### Crystals of space group R3m that contain arsenic: band gap, density and mean nearest-neighbour distance

The table lists band gap, density and mean nearest-neighbour distance for 11 crystals of space group R3m that contain arsenic. All values were calculated with PBEsol+D3(BJ) in GPAW 26.7.0.

| crystal | band gap (eV) | density (g/cm³) | mean nearest-neighbour distance (Å) |
|---|---|---|---|
| In2SbAs | 0.000 | 5.9 | 2.651 |
| In2AsP | 0.184 | 5.4 | 2.541 |
| GaInSbAs | 0.000 | 5.8 | 2.527 |
| Al2SbAs | 0.566 | 4.1 | 2.494 |
| ZnSnAs2 | 0.000 | 5.7 | 2.467 |
| AlCdAsSe | 1.167 | 5.0 | 2.458 |
| GaAlAs2 | 0.979 | 4.6 | 2.439 |
| AlTlAsP | 0.335 | 5.8 | 2.421 |
| ZnAlAsSe | 1.450 | 4.6 | 2.407 |
| AlBAs2 | 0.247 | 4.4 | 2.164 |
| B12AsP | 2.493 | 3.2 | 1.760 |

Sorting by band gap roughly reverses the order by density. The crystals with a larger band gap mostly show a lower density. AlCdAsSe goes against this trend. Its band gap is larger than that of AlBAs2, 1.167 eV against 0.247 eV. Yet its density is higher, 5.0 g/cm³ against 4.4 g/cm³. For density, In2SbAs leads with 5.9 g/cm³. B12AsP comes last with 3.2 g/cm³.

Band gaps calculated with PBEsol+D3(BJ) are usually smaller than measured ones.